# Results: minimum direct gap, effective electron mass and effective hole mass of crystals that contain indium

For 6 crystals that contain indium, we calculated the minimum direct gap, effective electron mass and effective hole mass with PBE in GPAW with local orbitals, and the results are collected below. Structures were not relaxed in these runs but taken from a prior relaxation with PBEsol. The mean atomic mass was worked out from the formula of each crystal, not from the calculations.

```
crystal     structure  minimum direct gap (eV)  electron mass (mₑ)  mean atomic mass (u)  hole mass (mₑ)
In4SeS3            Pm                     1.46                0.24                    79           0.324
ScAlIn2As4       P3m1                     0.60                0.08                    75           0.208
Ga2In2AsP3         Pm                     0.32                0.06                    67           0.122
Al2In2AsP3         Pm                     1.13                0.32                    56           0.220
AlGaIn2S6          R3                     1.08                0.11                    52           0.643
Al3In2P5         Imm2                     1.30                0.34                    47           0.423
```

In this set, Ga2In2AsP3 has the smallest effective electron mass, at 0.06 mₑ, and Al3In2P5 the largest effective electron mass, at 0.34 mₑ. A larger minimum direct gap tends to go with a larger effective electron mass, although not in every case. Comparing In4SeS3 and Al2In2AsP3 shows an exception. The minimum direct gap is larger for In4SeS3 (1.46 eV) than for Al2In2AsP3 (1.13 eV). The effective electron mass, however, is smaller for In4SeS3 (0.24 mₑ) than for Al2In2AsP3 (0.32 mₑ).